**Maximum gap near the Fermi level, change in volume per atom and distance to the site's neighbours of point defects in crystals that contain silicon**

Collected below are 8 point defects in crystals that contain silicon and their maximum gap near the Fermi level, change in volume per atom and distance to the site's neighbours, each value the result of a PBEsol calculation in the unnamed plane-wave code.

| crystal | crystal structure | defect | max. gap near the Fermi level (eV) | change in volume (%) | mean distance to neighbours (Å) |
|---|---|---|---|---|---|
| Si2GeN4 | Pm | Ce-doped, cell of 42 atoms | 1.48 | 3.9 | 2.1496 |
| Mg2SiO4 | P-3m1 | 3.12% N | 3.23 | 0.4 | 1.7372 |
| SiO2 | C222_1 | Al-doped, cell of 36 atoms | 5.39 | 4.4 | 1.7366 |
| BaCuSi2P3 | P2_1/m | Sr-doped, cell of 42 atoms | 0.25 | −0.9 | 3.2849 |
| Si3GeSn2N8 | Pm | In-doped, cell of 28 atoms | 1.99 | 0.0 | 2.0577 |
| Th2SiGeO8 | I-4m2 | Al-doped, cell of 48 atoms | 4.40 | −0.3 | 1.7687 |
| ZnAg2SiS4 | Pc | Se-doped, cell of 32 atoms | 1.59 | 0.9 | 2.4889 |
| SiC | P6_3mc | P-doped, cell of 32 atoms | 0.95 | 3.8 | 2.1671 |

Al-doped SiO2 tops the list for maximum gap near the Fermi level with 5.39 eV, while Sr-doped BaCuSi2P3 comes last with 0.25 eV. By and large, the larger the maximum gap near the Fermi level, the smaller the distance to the site's neighbours.

The tendency has exceptions, among them Al-doped Th2SiGeO8 and Mg2SiO4 with 3.12% N. Although the maximum gap near the Fermi level of Al-doped Th2SiGeO8 is larger, at 4.40 eV against 3.23 eV, its distance to the site's neighbours is larger: 1.7687 Å against 1.7372 Å. The 3 crystals that contain oxygen have a mean maximum gap near the Fermi level of 4.34 eV, the others one of 1.25 eV.